Computed volume per atom, effective electron mass and lattice parameter c, crystals of space group P-62m that contain sulfur

The following table holds calculated volume per atom, effective electron mass and lattice parameter c for 6 crystals of space group P-62m that contain sulfur. We run all calculations with r2SCAN in VASP.

```
crystal  volume per atom (Å³)  electron mass (mₑ)  c (Å)
KS                      30.52                 0.5  5.840
K5LiS3                  31.45                 0.4  4.654
K5CuS3                  31.71                 0.3  4.726
K5NaS3                  32.58                 0.3  4.594
CsKS2                   35.81                 0.6  6.465
CsS                     40.28                 0.6  6.369
```

Crystals with a larger lattice parameter c mostly have a larger effective electron mass as well. Compare K5CuS3 with K5LiS3: K5CuS3 has the larger lattice parameter c, 4.726 Å against 4.654 Å, while its effective electron mass of 0.3 mₑ is smaller than the 0.4 mₑ of K5LiS3.